We calculate the change in volume per atom, distance to the site's neighbours and density of states near the Fermi level of 9 gold-doped crystals with PBE, using VASP, and collect the results in the table below.

```
crystal     crystal structure                      defect  change in volume (%)  mean distance to neighbours (Å)  DOS within 0.4 eV of the Fermi level (states/eV per atom)
NiPt4Si5                 P3m1  Au-doped, cell of 30 atoms                  0.76                           2.6450                                                        0.3
Li4In2CdPd                R3m  Au-doped, cell of 32 atoms                 -1.35                           3.0175                                                        0.3
NiSi2                fluorite  Au-doped, cell of 24 atoms                  4.75                           2.5312                                                        0.3
Al4CuRh                  I422  Au-doped, cell of 24 atoms                  1.63                           2.6580                                                        0.4
PdPtSi2                Pmn2_1  Au-doped, cell of 32 atoms                  0.98                           2.7444                                                        0.3
HfNi2             cubic Laves  Au-doped, cell of 24 atoms                  2.40                           2.5518                                                        0.8
Mg14ZnGa                 Amm2  Au-doped, cell of 32 atoms                 -1.90                           3.0538                                                        0.4
ZrRuP                   P-62m  Au-doped, cell of 27 atoms                  1.21                           2.8386                                                        0.5
CoNi3Si8                 Cmmm  Au-doped, cell of 24 atoms                  4.57                           2.5258                                                        0.3
```

The distance to the site's neighbours and the change in volume per atom tend to run in opposite directions: where the distance to the site's neighbours is larger, the change in volume per atom is usually smaller. A comparison of Au-doped ZrRuP and Au-doped NiPt4Si5 runs against this tendency. Au-doped ZrRuP has the larger distance to the site's neighbours of the two (2.8386 Å against 2.6450 Å), while its change in volume per atom (1.21 %) is larger than that of Au-doped NiPt4Si5 (0.76 %).